For 20 films that contain titanium, the surface energy, work function and mean nearest-neighbour distance were calculated with PBEsol using GPAW 26.7.0, and the results are given in the table.

```
crystal           crystal structure    film  surface energy (J/m²)  work function (eV)  mean nearest-neighbour distance (Å)
HfTiNb2C4(010)                 C2/m   6.3 Å                    3.6               3.884                               2.0873
TiTa2(0001)                   P-3m1   5.7 Å                    2.8               3.895                               2.6787
TiNb4AlC2(11-20)              P-6m2   4.6 Å                    2.8               3.712                               2.2468
TiSi(100)                      Pnma  16.1 Å                    2.6               2.970                               2.4551
HfTiSi2(010)                 Pmc2_1   5.1 Å                    2.6               4.179                               2.5027
Ti2Ga(10-10)               P6_3/mmc  15.5 Å                    2.3               3.917                               2.5990
Ti2VSi3(010)                   Amm2   7.5 Å                    2.3               4.482                               2.5038
TiCu(100)                    P4/nmm   4.6 Å                    2.3               3.753                               2.5452
TiTaAl4(010)                   Amm2   7.8 Å                    1.9               4.399                               2.7353
TiVNiGe(100)                 Pmn2_1   4.2 Å                    1.9               4.638                               2.3799
HfTiGe2(010)                   Amm2   3.8 Å                    1.9               4.131                               2.6643
TiC(001)                  rock salt  17.2 Å                    1.9               4.574                               2.1191
TiGaNiRu(110)                  P4mm   8.7 Å                    1.8               4.599                               2.4962
ZrTiSi4(001)                   C2/m   7.2 Å                    1.8               4.268                               2.4843
TiAl2(010)                     Cmmm  12.1 Å                    1.7               4.324                               2.7101
TiPdSi2(010)                 P2_1/m   7.0 Å                    1.6               4.549                               2.4177
ZrTi2CN2(110)                  I4mm   6.5 Å                    1.6               3.022                               2.0882
TiIrO4(100)                    Cmmm  12.8 Å                    1.5               5.903                               1.9147
TiGaSb(100)                    Fdd2   3.9 Å                    1.3               4.486                               2.6077
TiSe(010)                      Pnma   5.1 Å                    1.2               3.960                               2.4695
```

The surface energy and the mean nearest-neighbour distance do not appear to be related in any systematic way here. Values of the mean nearest-neighbour distance range from 1.9147 Å for TiIrO4(100) to 2.7353 Å for TiTaAl4(010).